**Films with (110) faces and their calculated work function and density of states near the Fermi level**

Calculations with PBE+D3 in CP2K 2026.2 give the work function and density of states near the Fermi level for the 6 films with (110) faces in the table below. The atomic positions and cell shapes come from an earlier relaxation with PBE.

| crystal | crystal structure | film | work function (eV) | DOS within 0.2 eV of the Fermi level (states/eV per atom) |
|---|---|---|---|---|
| In(110) | bcc | 10.8 Å | 3.7 | 0.485 |
| KTl2Bi(110) | Heusler | 8.6 Å | 3.1 | 0.371 |
| SrSi2(110) | I4_1/amd | 6.3 Å | 3.5 | 0.348 |
| Cu(110) | fcc | 9.0 Å | 4.3 | 0.343 |
| MgAlAg2(110) | Heusler | 6.9 Å | 4.3 | 0.341 |
| LaB6(110) | Pm-3m | 14.7 Å | 5.0 | 0.192 |

On the whole, the work function is smaller where the density of states near the Fermi level is higher, although this is a tendency and not a strict rule. One exception: In(110) has a higher density of states near the Fermi level than KTl2Bi(110) (0.485 states/eV per atom against 0.371 states/eV per atom), while its work function is larger (3.7 eV against 3.1 eV). With densities of states near the Fermi level of 0.348 states/eV per atom and 0.343 states/eV per atom, SrSi2(110) and Cu(110) are almost alike in this respect, yet the work function is 3.5 eV for the one and 4.3 eV for the other.